For 9 crystals that contain indium, the estimated Vickers hardness and density were calculated in UPET 0.3.1 at the PET-OMat-S level and are listed below.

| crystal | structure | estimated Vickers hardness (GPa) | density (g/cm³) |
|---|---|---|---|
| In4BSb5 | Cm | 3.4 | 5.58 |
| AlGa2InSb4 | Amm2 | 3.7 | 5.03 |
| Ga3InAs4 | P-43m | 4.9 | 5.12 |
| Al2GaIn3As3P3 | P31m | 4.9 | 4.35 |
| GaInAsN | P3m1 | 5.3 | 5.81 |
| AlIn2P3 | I-4m2 | 5.5 | 3.97 |
| GaInAsN | Cm | 5.7 | 5.83 |
| Ga3InP4 | P3m1 | 6.3 | 4.18 |
| Ga2InN3 | P3m1 | 12.6 | 6.23 |

Sorting by density does not bring the estimated Vickers hardnesses into any recognisable pattern.